I used GPAW with HSE06@PBE to calculate the ionisation energy, electron affinity and minimum direct gap of 14 films that contain aluminium, and the table lists the results. The crystal structures were relaxed beforehand with a different method, LDA.

| crystal | crystal structure | film | ionisation energy (eV) | electron affinity (eV) | minimum direct gap (eV) |
|---|---|---|---|---|---|
| Al2In2As3P(010) | Cm | 6.1 Å | 5.559 | 4.59 | 1.1 |
| AlAgTe2(110) | I-42d | 6.6 Å | 5.863 | 4.66 | 1.2 |
| AlIn3As4(010) | Cm | 8.4 Å | 5.363 | 3.65 | 1.7 |
| AlIn2As2P(010) | Cm | 8.2 Å | 5.571 | 3.64 | 2.1 |
| GaAlAs2(010) | Cm | 4.0 Å | 6.058 | 3.43 | 2.6 |
| AlP(10-10) | wurtzite | 10.0 Å | 6.162 | 3.58 | 2.7 |
| GaAl3As4(010) | Cm | 4.0 Å | 6.104 | 3.41 | 2.7 |
| AlGa2P3(11-20) | P3m1 | 3.8 Å | 6.186 | 3.46 | 2.9 |
| Al2Ga3P5(010) | Cm | 3.8 Å | 6.228 | 3.45 | 3.0 |
| Al2CO(11-20) | P-6m2 | 3.4 Å | 6.119 | 2.95 | 3.6 |
| AlGaO3(11-20) | R3c | 7.3 Å | 8.341 | 4.24 | 4.1 |
| AlN(10-10) | wurtzite | 16.1 Å | 6.529 | 2.47 | 4.2 |
| NbAlO4(010) | Cmmm | 6.5 Å | 8.285 | 3.36 | 4.9 |
| Al2O3(0001) | R-3c | 6.5 Å | 8.046 | 1.39 | 6.7 |

At 4.66 eV, the electron affinity of AlAgTe2(110) is the largest in the set. The smallest electron affinity belongs to Al2O3(0001), with 1.39 eV. A larger electron affinity usually goes with a smaller minimum direct gap in this table. Compared with GaAlAs2(010), AlGaO3(11-20) has a larger electron affinity, 4.24 eV against 3.43 eV. Its minimum direct gap, however, is larger: 4.1 eV for AlGaO3(11-20) and 2.6 eV for GaAlAs2(010).